# Crystals that contain oxygen: Young's modulus and transverse speed of sound

Below are Young's modulus and transverse speed of sound of 12 crystals that contain oxygen. The values come from PBE calculations run in the unnamed code.

| crystal | structure | Young's modulus (GPa) | transverse speed of sound (km/s) |
|---|---|---|---|
| GeO2 | P3_121 | 63 | 2.5 |
| Be3PbO4 | P-62c | 171 | 3.4 |
| TiO2 | P2_1/c | 193 | 4.2 |
| CsSe2O6 | Fd-3m | 196 | 4.0 |
| La4ZrHf3O14 | R-3m | 220 | 3.4 |
| NbAlPb2O6 | I4mm | 222 | 3.2 |
| ZrO2 | P2_1/c | 224 | 3.9 |
| BaSrHfTiO6 | F-43m | 244 | 3.8 |
| GeSnO4 | Cmmm | 253 | 4.0 |
| MoO3 | ReO3 type | 286 | 5.1 |
| TcO3 | ReO3 type | 297 | 5.1 |
| ScAlO3 | P4/mbm | 299 | 5.4 |

Young's modulus ranges from 63 GPa for GeO2 to 299 GPa for ScAlO3. In most pairs of crystals, the one with the higher transverse speed of sound also has the higher Young's modulus. The tendency does not hold for TiO2 and BaSrHfTiO6. Despite a higher transverse speed of sound (4.2 km/s against 3.8 km/s), TiO2 has a lower Young's modulus, 193 GPa against 244 GPa. A further case runs against the trend. NbAlPb2O6 has a transverse speed of sound of 3.2 km/s and a Young's modulus of 222 GPa, while CsSe2O6 has 4.0 km/s and 196 GPa, so CsSe2O6 has the higher transverse speed of sound of the two, yet its Young's modulus is lower.